### Crystals of space group Cm that contain nitrogen: band gaps

We calculated the band gaps of 17 crystals of space group Cm that contain nitrogen with SCAN in VASP, and the table summarizes the results. All structures used here were first relaxed with PBE. No calculation was needed for the mean atomic mass, since it follows from the formula.

| crystal | mean atomic mass (u) | band gap (eV) |
|---|---|---|
| Al3BN4 | 18.47 | 4.31 |
| Al2GaBN4 | 23.82 | 3.30 |
| AlGa2N3 | 34.74 | 2.75 |
| Ti4SN4O | 29.56 | 2.03 |
| Sc3GaN4 | 32.58 | 1.68 |
| Al2GaIn3N6 | 46.02 | 1.11 |
| Y2Sc3InN6 | 42.63 | 1.02 |
| ScAlIn4N6 | 51.27 | 0.98 |
| Y2Sc3GaN6 | 38.87 | 0.87 |
| AlGaIn2N4 | 47.80 | 0.86 |
| Y2Sc3AlN6 | 35.31 | 0.70 |
| Sc4AlInBN7 | 30.75 | 0.35 |
| ZrTa2CN2 | 82.19 | 0.00 |
| TaNbCN | 74.97 | 0.00 |
| Al2In4Sb3N3 | 76.71 | 0.00 |
| Ta2NbCN2 | 82.47 | 0.00 |
| AlIn5As2N4 | 67.25 | 0.00 |

The band gap and the mean atomic mass tend to move in opposite directions here: a larger band gap usually comes with a lower mean atomic mass. Compare Al2GaIn3N6 with Sc4AlInBN7. Although Al2GaIn3N6 has the larger band gap (1.11 eV versus 0.35 eV), its mean atomic mass of 46.02 u is higher than the 30.75 u of Sc4AlInBN7. The series Y2Sc3AlN6 0.70 eV, Y2Sc3GaN6 0.87 eV, Y2Sc3InN6 1.02 eV replaces one element by the next one down its group each time. The band gap goes up at each step. These results do not establish that every crystal listed can be made. Some exist only as computed structures.